Films with (110) faces and their density of states near the Fermi level and work function

The following table gives the density of states near the Fermi level and work function of 14 films with (110) faces, as calculated with PBE in SIESTA. The atomic positions and cell shapes were taken from an earlier relaxation with PBEsol.

```
crystal	crystal structure	film	DOS within 0.2 eV of the Fermi level (states/eV per atom)	work function (eV)
LaAu(110)	CsCl type	10.5 Å	0.97	2.2
BaCaSi4(110)	C222_1	19.5 Å	0.27	2.3
YAuPb(110)	half-Heusler	11.9 Å	0.45	3.6
TaC(110)	zinc blende	8.5 Å	0.33	3.9
Nb(110)	bcc	9.2 Å	1.26	4.1
WSiGe(110)	I4mm	11.5 Å	0.60	4.2
ReTe2(110)	Pa-3	4.6 Å	0.82	4.3
AlCoAg(110)	I4mm	12.2 Å	0.68	4.4
HfTiSi2Ge2(110)	F222	6.5 Å	0.44	4.5
Ga2RhRu(110)	Heusler	10.6 Å	0.46	4.5
NiPdSiGe(110)	Pmm2	4.6 Å	0.29	4.6
Al2CoRu(110)	Heusler	8.2 Å	0.87	4.6
Co3Pd(110)	Pmmm	8.3 Å	0.97	4.8
PdPt3Mo2(110)	Pmm2	4.5 Å	0.84	5.0
```

Of the crystals in the table, Nb(110) had the highest density of states near the Fermi level, at 1.26 states/eV per atom, and BaCaSi4(110) the lowest, at 0.27 states/eV per atom. Ordering the crystals by density of states near the Fermi level did not bring their work function into any evident pattern. Averaged over the 4 crystals that contain silicon, the density of states near the Fermi level was 0.40 states/eV per atom, compared with 0.77 states/eV per atom for the remaining crystals.